# Table of elastic constant C12 and formation energy for crystals of space group R3m

The values in the following table are elastic constant C12 and formation energy for 11 crystals of space group R3m, all computed with PET-MAD-S 1.6 in UPET.

| crystal | C12 (GPa) | formation energy (eV/atom) |
|---|---|---|
| HgPtAs2 | 96.4 | 0.10 |
| Si7Ge3 | 49.1 | 0.01 |
| AlSbPN | 102.8 | -0.01 |
| B2CS | 82.9 | -0.20 |
| AlGa4Sb5 | 30.6 | -0.24 |
| HfWMoC2 | 142.7 | -0.29 |
| Cd2Hg6Te6SeS | 32.8 | -0.31 |
| Al3Ga4Sb3As4 | 35.1 | -0.37 |
| TiMoSiC | 99.8 | -0.52 |
| ZrSi4GeN8 | 141.2 | -0.86 |
| LaCuNCl | 48.5 | -1.30 |

Sorting by elastic constant C12 does not bring the formation energies into any recognisable order.